The table covers 12 crystals of space group I-4m2. Its columns give the shear modulus and birefringence, as calculated with PBEsol in VASP.

```
crystal    shear modulus (GPa)  birefringence, extraordinary less ordinary index
MgScS2I                  13.96                                            -0.115
KLiMgTe2                  7.89                                            -0.042
NbGaO4                   48.26                                            -0.021
Mg3Te2Se                 12.48                                             0.004
Sc3Ga5N8                 60.95                                             0.009
HfSi2SnO8                99.85                                             0.036
SiGeSn2O8                81.30                                             0.054
LaNbSi2O8                67.76                                             0.086
Hf2SiGeO8               100.27                                             0.088
ZrHfGe2O8                88.13                                             0.117
LuScP2O8                 76.86                                             0.128
ScTaGe2O8                89.02                                             0.132
```

The table shows a tendency. The higher the shear modulus, the higher the birefringence, in most cases. HfSi2SnO8 and LuScP2O8 are an exception. HfSi2SnO8 has the higher shear modulus (99.85 GPa against 76.86 GPa). Yet its birefringence is lower, at 0.036 against 0.128. The mean shear modulus is 11.44 GPa for the 3 crystals that contain magnesium. It is 79.16 GPa for the rest.